**Carbon-doped crystals: maximum gap near the Fermi level and substitution energy**

Listed here are 14 carbon-doped crystals together with their maximum gap near the Fermi level and substitution energy. The calculations used PBEsol as implemented in ABINIT 10.8.3.

```
crystal     crystal structure                                                                defect  max. gap near the Fermi level (eV)  substitution energy (eV)
BN                   wurtzite                                             C-doped, cell of 36 atoms                               4.534                      4.67
Si3N4                    P31c                                             C-doped, cell of 28 atoms                               3.196                      4.16
GaAlN2                     Cm                                             C-doped, cell of 24 atoms                               2.348                      4.14
GaN                  wurtzite  C-doped, −0.75% biaxial strain in the (0001) plane, cell of 36 atoms                               1.802                      3.76
Si3Ge3N8                  P-6                                             C-doped, cell of 28 atoms                               1.745                      2.85
ZrCdN2                   R-3m                                             C-doped, cell of 28 atoms                               1.534                      3.34
Si5GeN8                  R-3m                                             C-doped, cell of 28 atoms                               1.338                      3.97
Al4GaP5                   R3m                                             C-doped, cell of 30 atoms                               1.266                      2.55
Sc2Al3GaN6               Amm2                                             C-doped, cell of 24 atoms                               1.072                      4.15
AlGa3P4                 P-42m    C-doped, +2.4% biaxial strain in the (001) plane, cell of 32 atoms                               0.953                      2.85
GaInP2                     Pm                                             C-doped, cell of 24 atoms                               0.799                      2.79
Sc3Ga2N5                 C2/m                                             C-doped, cell of 30 atoms                               0.596                      3.63
Ga5BP6                   P3m1                                             C-doped, cell of 36 atoms                               0.458                      2.00
Ge3Sn3N8                   R3                                             C-doped, cell of 28 atoms                               0.421                      2.97
```

Crystals with a higher substitution energy mostly have a larger maximum gap near the Fermi level as well. The trend does not hold for C-doped Sc2Al3GaN6 and C-doped Si3Ge3N8. Although the substitution energy of C-doped Sc2Al3GaN6 is higher (4.15 eV versus 2.85 eV), its maximum gap near the Fermi level is smaller (1.072 eV versus 1.745 eV). C-doped Sc3Ga2N5 and C-doped Al4GaP5 are another exception. C-doped Sc3Ga2N5 has the higher substitution energy (3.63 eV against 2.55 eV), yet its maximum gap near the Fermi level is smaller, at 0.596 eV compared with 1.266 eV. The largest maximum gap near the Fermi level in the table belongs to C-doped BN, at 4.534 eV, and the smallest to C-doped Ge3Sn3N8, at 0.421 eV. Similar substitution energies (4.16 eV for C-doped Si3N4, 4.15 eV for C-doped Sc2Al3GaN6) do not bring similar maximum gaps near the Fermi level here: 3.196 eV against 1.072 eV. Defect energies here are for neutral defects, with atoms exchanged with the pure elements.